The mean nearest-neighbour distance and density given here for 13 crystals of three elements are calculated values (PBEsol, SIESTA).

```
crystal            mean nearest-neighbour distance (Å)  density (g/cm³)
LuAuGe (P6_3mc)                                  2.715             12.6
AlWN2 (P3m1)                                     1.898              8.9
ScGaCu2 (Heusler)                                2.634              7.1
CdSnSe2 (R-3m)                                   2.880              6.5
VRuO4 (Cmmm)                                     1.901              6.0
GeSn14C (F-43m)                                  2.621              5.7
TiAgS2 (R3m)                                     2.509              5.4
AlIn2Sb3 (Pm)                                    2.744              5.2
Sc3InN (Pm-3m)                                   2.398              5.0
ScAsO4 (Cmmm)                                    1.898              4.7
Sc3AlN4 (Pmmm)                                   2.161              4.3
MgSiN2 (R-3m)                                    1.994              3.9
Rb4IF3 (Pm-3m)                                   3.187              3.4
```

In this set of crystals, the mean nearest-neighbour distance does not follow the density in any clear way. The density ranges from 3.4 g/cm³ for Rb4IF3 to 12.6 g/cm³ for LuAuGe.